### Calculated formation energy, density, density of states near the Fermi level and mean nearest-neighbour distance for crystals of space group R3m that contain carbon

The table below lists the formation energy, density, density of states near the Fermi level and mean nearest-neighbour distance of 14 crystals of space group R3m that contain carbon, all calculated with PBEsol in VASP.

| crystal | formation energy (eV/atom) | density (g/cm³) | DOS within 0.2 eV of the Fermi level (states/eV per atom) | mean nearest-neighbour distance (Å) |
|---|---|---|---|---|
| Si2GeC2 | 0.22 | 4.10 | 0.1 | 1.960 |
| HfTa2MoC4 | -0.60 | 12.89 | 0.3 | 2.215 |
| Hf4VCN4 | -1.62 | 12.63 | 0.4 | 2.206 |
| Ge2SnC | 0.47 | 5.96 | 0.1 | 2.160 |
| TiWCN | -0.80 | 10.81 | 0.3 | 2.116 |
| Ta2Si3Ge3C2 | 0.39 | 7.16 | 0.6 | 2.141 |
| GePb2C2 | 0.87 | 9.28 | 0.2 | 2.206 |
| Hf3GeSnC3 | 0.10 | 9.00 | 0.2 | 2.190 |
| Si3Ge4Pb2C | 0.48 | 5.95 | 0.2 | 2.327 |
| HfTaCN | -1.26 | 14.26 | 0.3 | 2.219 |
| GeSn5C2 | 0.51 | 6.60 | 0.3 | 2.407 |
| HfW4CN4 | -0.32 | 15.76 | 0.5 | 2.151 |
| HfTaVC2 | -0.62 | 11.78 | 0.4 | 2.146 |
| Zn2Sn2C3 | 0.88 | 6.69 | 0.1 | 2.104 |

The density runs from 4.10 g/cm³ for Si2GeC2 up to 15.76 g/cm³ for HfW4CN4. On the whole, density goes down as formation energy goes up: where the formation energy is higher, the density tends to be lower.

GePb2C2 and Si2GeC2 go against this. GePb2C2 has the higher formation energy of the two (0.87 eV/atom against 0.22 eV/atom), yet its density is higher: 9.28 g/cm³ against 4.10 g/cm³. 6 of the crystals contain hafnium. Their density averages 12.72 g/cm³, while the others come to 7.07 g/cm³.